### Survey of vanadium-doped crystals with respect to distance to the site's neighbours and change in volume per atom

Listed below are 13 vanadium-doped crystals together with their distance to the site's neighbours and change in volume per atom. Each value is the result of a PET-OMat-S calculation performed in UPET 0.3.1.

```
crystal    crystal structure                     defect  mean distance to neighbours (Å)  change in volume (%)
Nb3Au2                I4/mmm  V-doped, cell of 25 atoms                           3.0199                −0.964
Au                       fcc  V-doped, cell of 27 atoms                           2.8937                −0.541
Nb                       bcc  V-doped, cell of 32 atoms                           2.8304                −0.732
TaW                     P2/m  V-doped, cell of 32 atoms                           2.7581                −0.796
Ti4As3                 I-43d  V-doped, cell of 28 atoms                           2.7102                −0.565
GaSb             zinc blende  V-doped, cell of 32 atoms                           2.6700                −0.036
TiReSi                 P-62m  V-doped, cell of 27 atoms                           2.4656                −0.064
TaNbC2                  R-3m  V-doped, cell of 28 atoms                           2.2075                −1.238
WMoN2                   Pmm2  V-doped, cell of 32 atoms                           2.1644                −0.987
HfSi2SnO8              I-4m2  V-doped, cell of 48 atoms                           2.1489                −0.999
SrTiO3                  Amm2  V-doped, cell of 30 atoms                           1.9618                −0.994
MgTiO3                   R-3  V-doped, cell of 40 atoms                           1.8914                −0.169
SiGeO4                C222_1  V-doped, cell of 24 atoms                           1.8111                 3.957
```

Of the crystals in the table, V-doped SiGeO4 has the largest change in volume per atom at 3.957 %, and V-doped TaNbC2 the smallest at −1.238 %. The distance to the site's neighbours and the change in volume per atom do not appear to be related in any systematic way here.